Calculated with PBEsol in VASP, the distance to the site's neighbours, change in volume per atom and density of states near the Fermi level of 15 point defects in crystals that contain tantalum are collected in the table below.

```
crystal   crystal structure                      defect  mean distance to neighbours (Å)  change in volume (%)  DOS within 0.4 eV of the Fermi level (states/eV per atom)
TaWN2                 P-6m2   O-doped, cell of 36 atoms                            2.279                  0.77                                                      0.386
TaMoCN                  R3m   B-doped, cell of 28 atoms                            2.202                  0.33                                                      0.354
TaVBe2B2              P-6m2  Mo-doped, cell of 24 atoms                            2.378                  1.10                                                      0.182
TaMoC2                 Imm2                       25% W                            2.191                 −1.24                                                      0.445
TaW                    Cmmm  Hf-doped, cell of 32 atoms                            2.808                  0.45                                                      0.769
TaVC2                P4/mmm   N-doped, cell of 32 atoms                            2.207                 −0.19                                                      0.493
Ta2NbC3              I4/mmm   B-doped, cell of 30 atoms                            2.235                  0.51                                                      0.307
Ta3SiC4               P-43m                    8.33% Ga                            2.073                 −0.48                                                      0.488
Hf2Ta3C5               R-3m                       20% N                            2.267                 −0.96                                                      0.271
TaAlCo2              P4/mmm                      25% Cu                            2.684                  2.18                                                      0.730
Ta2NbN3                 P-6  Bi-doped, cell of 36 atoms                            2.274                  1.73                                                      0.146
TaNb3Co8                R3m                    12.5% Fe                            2.347                  0.32                                                      1.466
TaAl3                I4/mmm  Hf-doped, cell of 36 atoms                            2.834                  0.88                                                      0.210
TiTaC2               P4/mmm  Nb-doped, cell of 32 atoms                            2.222                  0.61                                                      0.299
TaNbCN                 P3m1                     11.1% O                            2.269                  0.06                                                      0.469
```

As a general tendency, a larger distance to the site's neighbours goes with a larger change in volume per atom in this table. One exception: Hf-doped TaW has the larger distance to the site's neighbours (2.808 Å against 2.274 Å for Bi-doped Ta2NbN3), yet its change in volume per atom (0.45 %) is smaller than that of Bi-doped Ta2NbN3 (1.73 %). At the top of the change in volume per atom range sits TaAlCo2 with 25% Cu with 2.18 %. At the bottom is TaMoC2 with 25% W with −1.24 %.